This table lists 13 point defects in crystals that contain phosphorus together with their defect formation energy and outward shift of the neighbours, each computed with PET-OMat-S+D3(BJ) as implemented in UPET 0.3.1.

\begin{tabular}{lrrrr}
\hline
crystal & crystal structure & defect & defect formation energy (eV) & mean outward shift of neighbours (Å) \\
\hline
AlGa2In3As3P3 & P31m & P-on-As antisite (next to 1 Al and 3 In), cell of 36 atoms & -0.3 & -0.07 \\
Li4CdP2 & R-3m & P-on-Cd antisite, cell of 28 atoms & 0.4 & -0.46 \\
Al2GaIn2P5 & Cm & In-on-Al antisite (site 1 of 2), cell of 30 atoms & 0.8 & 0.15 \\
ZnGeP2 & I-42d & Zn-on-Ge antisite, cell of 32 atoms & 1.1 & 0.00 \\
AlBPN & P-6m2 & B-on-P antisite, cell of 48 atoms & 1.5 & -0.15 \\
GaInP2 & P3m1 & P-on-In antisite, cell of 36 atoms & 1.6 & -0.13 \\
Mg2ZnAsP & P3m1 & As-on-Zn antisite, cell of 30 atoms & 1.8 & 0.15 \\
In4AsP3 & P-43m & P vacancy, cell of 31 atoms & 2.1 & -0.31 \\
Li16TaNbP8O & R3 & Li vacancy (site 3 of 8), cell of 26 atoms & 2.2 & 0.18 \\
AlGa3As3P & Pm & Ga-on-P antisite, cell of 32 atoms & 2.5 & 0.07 \\
AlIn3SbP3 & Amm2 & Al vacancy, cell of 31 atoms & 2.9 & -0.39 \\
Sr3GaP3 & Cmce & Sr vacancy (7-fold site), cell of 27 atoms & 4.4 & -0.10 \\
Al6As5P & Cm & Al vacancy (site 3 of 4), cell of 35 atoms & 4.4 & -0.23 \\
\hline
\end{tabular}

Within this set, the outward shift of the neighbours shows no evident dependence on the defect formation energy. Values of the outward shift of the neighbours range from −0.46 Å for the P-on-Cd antisite in Li4CdP2 to 0.18 Å for the Li vacancy in Li16TaNbP8O.